**Calculated defect formation energy and maximum shift of a host atom for point defects in crystals that contain tantalum**

The table lists the defect formation energy and maximum shift of a host atom of 9 point defects in crystals that contain tantalum, as calculated with PET-MAD-S 1.6 in UPET.

| crystal | crystal structure | defect | defect formation energy (eV) | max. shift of a host atom (Å) |
|---|---|---|---|---|
| TaNbP2 | Cm | Kr interstitial, cell of 37 atoms | 12.585 | 1.784 |
| Ta2O5 | Cm | Ta interstitial, cell of 43 atoms | 2.404 | 1.114 |
| TaW3Si8 | Pmmm | Si vacancy (next to 5 Si, 1 Ta and 4 W), cell of 23 atoms | 2.164 | 0.181 |
| Ta2WMoP4 | Amm2 | C interstitial, cell of 25 atoms | 3.588 | 0.128 |
| TaWN2 | Pmm2 | Ta vacancy, cell of 31 atoms | -0.436 | 0.113 |
| Ta4As3P | C2 | Ta vacancy (site 1 of 3), cell of 31 atoms | 2.044 | 0.105 |
| Ta2AsP | Imm2 | As-on-Ta antisite (next to 2 As and 4 P), cell of 36 atoms | 3.371 | 0.082 |
| Ta2Si | I4/mcm | H interstitial, cell of 25 atoms | 0.185 | 0.053 |
| ZrHf2Ta3N6 | P3m1 | Hf-on-Ta antisite (site 1 of 3), cell of 48 atoms | -1.160 | 0.032 |

A tendency is seen for the defect formation energy to be higher in crystals whose maximum shift of a host atom is larger. This does not hold for the Ta interstitial in Ta2O5 and the C interstitial in Ta2WMoP4. The maximum shift of a host atom of the Ta interstitial in Ta2O5 is larger, 1.114 Å against 0.128 Å, while its defect formation energy is lower, 2.404 eV against 3.588 eV. The Kr interstitial in TaNbP2 has the largest maximum shift of a host atom of the table, 1.784 Å, and the Hf-on-Ta antisite in ZrHf2Ta3N6 the smallest, 0.032 Å. Only neutral defects are considered, and the pure elements serve as the source and sink of the exchanged atoms.